**Crystals that contain palladium compared by shear modulus, transverse speed of sound and volume per atom**

We calculate the shear modulus, transverse speed of sound and volume per atom of 10 crystals that contain palladium with MACE-MPA-0, using MACE, and collect the results in the table below.

| crystal | structure | shear modulus (GPa) | transverse speed of sound (km/s) | volume per atom (Å³) |
|---|---|---|---|---|
| PdPt2IrSi4 | Pm | 76 | 2.6 | 14.9 |
| Mg2Co3Pd3C2 | P-4m2 | 52 | 2.6 | 12.3 |
| Pd3Ru | Cu3Au type | 76 | 2.5 | 14.9 |
| CoNiPd | P3m1 | 88 | 3.0 | 12.7 |
| Co2NiPd | Cmmm | 105 | 3.3 | 12.2 |
| CuPdSn2 | P3m1 | 23 | 1.7 | 20.1 |
| Ni4Pd | R-3m | 88 | 3.0 | 12.0 |
| LiPdSn2 | Heusler | 13 | 1.3 | 19.8 |
| PdSi | Pnma | 60 | 2.8 | 14.7 |
| Ag3Pd | Cu3Au type | 36 | 1.9 | 17.2 |

Co2NiPd has the highest shear modulus in the table (105 GPa), and LiPdSn2 has the lowest shear modulus (13 GPa). The transverse speed of sound mostly increases along with the shear modulus: a higher shear modulus usually comes with a higher transverse speed of sound. The tendency does not hold for PdPt2IrSi4 and PdSi. With a shear modulus of 76 GPa, PdPt2IrSi4 exceeds PdSi (60 GPa) in this respect, but its transverse speed of sound of 2.6 km/s is lower than that of PdSi, which is 2.8 km/s. The mean shear modulus is 94 GPa among the 3 crystals that contain nickel and 48 GPa among the others.